### The mean nearest-neighbour distance and surface energy of some films with (111) faces

For 11 films with (111) faces, we worked out the mean nearest-neighbour distance and surface energy. The method was MACE-MPA-0, and the program was MACE 0.3.16. The table shows the values.

```
crystal       crystal structure    film  mean nearest-neighbour distance (Å)  surface energy (J/m²)
K(111)                      bcc  16.6 Å                                4.565                  0.081
In(111)                     bcc   7.7 Å                                3.194                  0.374
CeSn3(111)           Cu3Au type   5.4 Å                                3.151                  0.657
Te(111)                   Pm-3m  10.9 Å                                3.095                  0.263
Zr3Al(111)           Cu3Au type  10.1 Å                                2.981                  1.550
Mo(111)                     bcc   7.2 Å                                2.602                  3.247
Cu(111)                     fcc   8.4 Å                                2.556                  1.224
TaCo3(111)           Cu3Au type   4.1 Å                                2.478                  2.524
Mg2Sc6O(111)              Fm-3m  15.6 Å                                2.445                  1.204
Fe(111)                     bcc   6.5 Å                                2.409                  2.712
CoSi2(111)             fluorite  12.3 Å                                2.305                  1.507
```

In most cases, a larger mean nearest-neighbour distance goes with a lower surface energy. There may be exceptions. Compare Mo(111) with CoSi2(111). The mean nearest-neighbour distance is larger for Mo(111) (2.602 Å) than for CoSi2(111) (2.305 Å). But the surface energy of Mo(111) (3.247 J/m²) is higher than that of CoSi2(111) (1.507 J/m²). Zr3Al(111) and Mg2Sc6O(111) are also an exception. Zr3Al(111) has the larger mean nearest-neighbour distance (2.981 Å against 2.445 Å), but its surface energy is higher (1.550 J/m² against 1.204 J/m²). TaCo3(111) and Mg2Sc6O(111) have almost the same mean nearest-neighbour distance, 2.478 Å and 2.445 Å. But their surface energy is clearly different: 2.524 J/m² for TaCo3(111) and 1.204 J/m² for Mg2Sc6O(111). Of all the crystals, K(111) has the largest mean nearest-neighbour distance (4.565 Å). CoSi2(111) has the smallest mean nearest-neighbour distance (2.305 Å).